# Band gap and effective electron mass of crystals of three elements

Here we look at 7 crystals of three elements. For each of them the table gives the band gap and effective electron mass, calculated with RPBE in VASP 6.6.1. Before these calculations, the structures had been relaxed with another method, r2SCAN.

```
crystal           band gap (eV)  electron mass (mₑ)
Ge3Sn3N8 (C2)             0.642               0.127
InBN2 (R3m)               0.912               0.173
K4ZnP2 (C222_1)           1.356               0.270
Zn2CdS3 (P3m1)            1.624               0.171
YNbO4 (Cmmm)              2.356               0.875
LuNbO4 (Cmmm)             2.363               0.869
La2Zr2O7 (Fd-3m)          4.096               1.181
```

The effective electron mass of La2Zr2O7, 1.181 mₑ, is the largest in the table, while that of Ge3Sn3N8, 0.127 mₑ, is the smallest. Crystals with a larger effective electron mass tend to have a larger band gap as well. We should not read too much into this tendency. For InBN2 the effective electron mass is 0.173 mₑ and for Zn2CdS3 it is 0.171 mₑ, so InBN2 has the larger effective electron mass. Its band gap, however, is smaller, at 0.912 eV against 1.624 eV. On average, the effective electron mass is 0.975 mₑ for the 3 crystals that contain oxygen and 0.185 mₑ for the rest.